Using PBEsol as implemented in the unnamed plane-wave code, we computed the Young's modulus and density of states near the Fermi level of 8 crystals of space group I4/mmm that contain gold. The table below summarizes these values.

| crystal | Young's modulus (GPa) | DOS within 0.2 eV of the Fermi level (states/eV per atom) |
|---|---|---|
| AlAu2 | 85.38 | 0.240 |
| LiAu8 | 77.74 | 0.275 |
| LuAu2 | 131.06 | 0.316 |
| AgAuSn | 68.61 | 0.349 |
| ScAu2 | 143.24 | 0.353 |
| CoAuSn | 86.72 | 0.828 |
| Nb8Au | 146.52 | 0.858 |
| V8Au | 188.51 | 0.988 |

There is a broad tendency for the Young's modulus to be higher in crystals whose density of states near the Fermi level is higher. An exception is AgAuSn: its density of states near the Fermi level is higher than that of AlAu2 (0.349 states/eV per atom against 0.240 states/eV per atom), yet its Young's modulus is lower (68.61 GPa against 85.38 GPa).

Of all the entries, V8Au reaches the highest Young's modulus, 188.51 GPa, whereas AgAuSn shows the lowest, 68.61 GPa. With an almost equal density of states near the Fermi level, 0.349 states/eV per atom for AgAuSn and 0.353 states/eV per atom for ScAu2, the two crystals still differ clearly in their Young's modulus: 68.61 GPa against 143.24 GPa.